Calculated density of states near the Fermi level and formation energy of crystals of space group P4/mmm

I used the unnamed code with r2SCAN to calculate the density of states near the Fermi level and formation energy for 16 crystals of space group P4/mmm. The table gives the values I obtained.

```
crystal     DOS within 0.2 eV of the Fermi level (states/eV per atom)  formation energy (eV/atom)
InAu2Pd                                                          0.41                       -0.31
NiAuSn4                                                          0.38                       -0.06
K2OsMoO6                                                         0.27                       -1.85
AgPt5                                                            1.34                        0.00
NiCu2Ag                                                          0.50                        0.17
CoNiGe2                                                          0.38                        0.09
AlInP2                                                           0.47                       -0.16
Ru2SiGe                                                          0.14                       -0.41
LiLa2MgAg4                                                       0.72                       -0.21
Hf2CoCu                                                          0.82                       -0.18
Hf2TaNbC4                                                        0.26                       -0.94
LuAl2GaO6                                                        0.22                       -2.53
Zr2TiNbN4                                                        0.41                       -1.69
PtPbTeSe                                                         0.42                       -0.15
Sr2TiBiO6                                                        0.09                       -2.59
MgZn3P2S                                                         0.32                       -0.19
```

The formation energy ranges from -2.59 eV/atom for Sr2TiBiO6 to 0.17 eV/atom for NiCu2Ag. In general I found that a higher density of states near the Fermi level goes together with a higher formation energy, but not in every case. An example that breaks the pattern is LiLa2MgAg4 compared with CoNiGe2. Its density of states near the Fermi level (0.72 states/eV per atom) is higher than that of CoNiGe2 (0.38 states/eV per atom), and still its formation energy (-0.21 eV/atom) is lower than the 0.09 eV/atom of CoNiGe2. I split the table into the 3 crystals that contain oxygen and the rest. The first group has a mean formation energy of -2.32 eV/atom, the second one of -0.31 eV/atom.